Mean nearest-neighbour distance and density calculated for crystals of space group P3m1

Calculated values of the mean nearest-neighbour distance and density for 13 crystals of space group P3m1 are summarized below. The calculations used PBEsol as implemented in VASP. The column for the mean atomic mass is derived from the formula rather than from the calculations.

```
crystal,mean atomic mass (u),mean nearest-neighbour distance (Å),density (g/cm³)
ReWMoO9,51,1.88,6.2
TiWCN,64,2.16,10.6
Sn2PbC3,80,2.19,8.0
GaBSbAs,69,2.26,5.9
MgCu5Se3S3,56,2.27,4.9
ZnBeSe2,58,2.28,4.9
Al2Ga3InAs6,69,2.46,4.8
AlSb2P3,61,2.48,3.8
ZnCuTe2,96,2.55,6.1
TiAl3Pt,65,2.57,6.3
In5Cu6Ag,89,2.61,8.5
Cd8Te5S3,102,2.65,5.6
AgSb,115,2.89,8.8
```

In general, the mean nearest-neighbour distance is larger where the mean atomic mass is higher, with some exceptions. An example that departs from the trend is Sn2PbC3. Its mean atomic mass of 80 u lies above the 61 u of AlSb2P3, yet its mean nearest-neighbour distance is smaller: 2.19 Å against 2.48 Å.